For 9 crystals of three elements we computed the elastic constant C12, shear modulus and band gap with AM05 in VASP, and the results are collected in the table. The mean atomic mass is included for reference and is simply worked out from the formula of each crystal.

```
crystal,structure,mean atomic mass (u),C12 (GPa),shear modulus (GPa),band gap (eV)
CsSnI3,cubic perovskite,126.46,4.73,7.75,0.32
HfPdGe,half-Heusler,119.18,124.40,61.00,0.61
CsGeI3,cubic perovskite,117.25,6.62,11.45,0.47
La3ZrO,Pm-3m,104.79,49.15,32.54,0.00
Zn3Te2Se,P3m1,88.39,33.99,25.35,0.64
TiPdGe,half-Heusler,75.64,126.81,55.08,0.71
TaMo3C4,Pm-3m,64.61,162.06,195.57,0.00
TaV3C4,Pm-3m,47.73,128.20,230.38,0.00
SrMgS2,P4/mmm,44.01,44.12,38.14,1.62
```

If you compare two crystals from the table, the one with the higher elastic constant C12 usually also has the higher shear modulus. An example that breaks the trend is La3ZrO, which has a higher elastic constant C12 than SrMgS2 (49.15 GPa and 44.12 GPa) but a shear modulus that is lower (32.54 GPa and 38.14 GPa).